# Films that contain oxygen: minimum direct gap, electron affinity and ionisation energy

Below are 16 films that contain oxygen with their minimum direct gap, electron affinity and ionisation energy. Each value was calculated in GPAW with PBE. Before these calculations, all structures had been relaxed with r2SCAN.

| crystal | crystal structure | film | minimum direct gap (eV) | electron affinity (eV) | ionisation energy (eV) |
|---|---|---|---|---|---|
| HfO2(100) | P4_2/nmc | 8.8 Å | 3.3 | 1.9 | 5.18 |
| SnPbO3(110) | Cmcm | 12.4 Å | 1.7 | 3.6 | 5.28 |
| Au2O3(010) | Fdd2 | 6.4 Å | 0.2 | 5.8 | 6.02 |
| Ag4WO4(110) | I4/mmm | 9.9 Å | 1.0 | 3.8 | 4.78 |
| YVO4(001) | I4_1/a | 11.1 Å | 2.6 | 4.6 | 7.21 |
| NaCNO(11-20) | R3m | 3.5 Å | 5.1 | 1.5 | 6.54 |
| ScTaO4(100) | I-4m2 | 3.9 Å | 4.5 | 3.2 | 7.30 |
| SnO2(100) | Pbcn | 4.7 Å | 1.4 | 6.3 | 7.68 |
| SrBiIO2(100) | Cmcm | 5.9 Å | 2.5 | 3.6 | 6.08 |
| NaNO2(110) | Imm2 | 6.1 Å | 2.8 | 2.9 | 5.69 |
| NaIO4(001) | I4_1/a | 14.7 Å | 2.4 | 5.8 | 8.20 |
| GeO2(101) | rutile | 4.8 Å | 3.6 | 4.4 | 8.00 |
| SnSiO4(010) | Cmmm | 6.4 Å | 1.7 | 5.6 | 7.32 |
| Ta2O5(010) | Cmmm | 13.1 Å | 1.8 | 4.8 | 5.59 |
| TaNO(001) | P2_1/c | 7.7 Å | 1.9 | 5.0 | 6.88 |
| AlAgO2(010) | Pna2_1 | 6.9 Å | 1.1 | 4.9 | 5.80 |

The table shows a trend. Where the electron affinity is larger, the minimum direct gap is mostly smaller. The trend does not hold for NaIO4(001) and Ag4WO4(110). Electron affinity: 5.8 eV for NaIO4(001), 3.8 eV for Ag4WO4(110). Minimum direct gap: 2.4 eV for NaIO4(001), 1.0 eV for Ag4WO4(110). So NaIO4(001) has the larger electron affinity, but its minimum direct gap is larger. NaCNO(11-20) has the largest minimum direct gap in the table, 5.1 eV. Au2O3(010) has the smallest minimum direct gap, 0.2 eV. For the 3 crystals that contain sodium, the minimum direct gap averages 3.4 eV. For the remaining crystals it averages 2.1 eV.